# A computational survey of elastic constant C12, Young's modulus and elastic constant C11 in crystals of space group F-43m

The table lists the elastic constant C12, Young's modulus and elastic constant C11 of 11 crystals of space group F-43m, calculated at the MACE-MPA-0 level with MACE 0.3.16.

```
crystal    C12 (GPa)  Young's modulus (GPa)  C11 (GPa)
CaLaMg4           19                  49.43         55
LiInAgPd          75                  52.33         81
MgTi4ZnS8         73                  74.62        111
Zn4TeO7          103                  95.92        144
In5CuO8           89                 113.73        153
ZnIn4CdO8        107                 131.62        178
Mg4TiSnO8        110                 181.12        214
TiAlCo4          156                 192.08        269
TaVCo4           151                 176.08        276
NbCo4Mo          167                 185.28        301
NbFeCoSi         257                 202.89        346
```

In general, the elastic constant C12 is higher where the Young's modulus is higher, although the relation is not strict. A counterexample is given by MgTi4ZnS8 and LiInAgPd. With a Young's modulus of 74.62 GPa, MgTi4ZnS8 exceeds LiInAgPd (52.33 GPa) in this respect, but its elastic constant C12, 73 GPa, is lower than the 75 GPa found for LiInAgPd.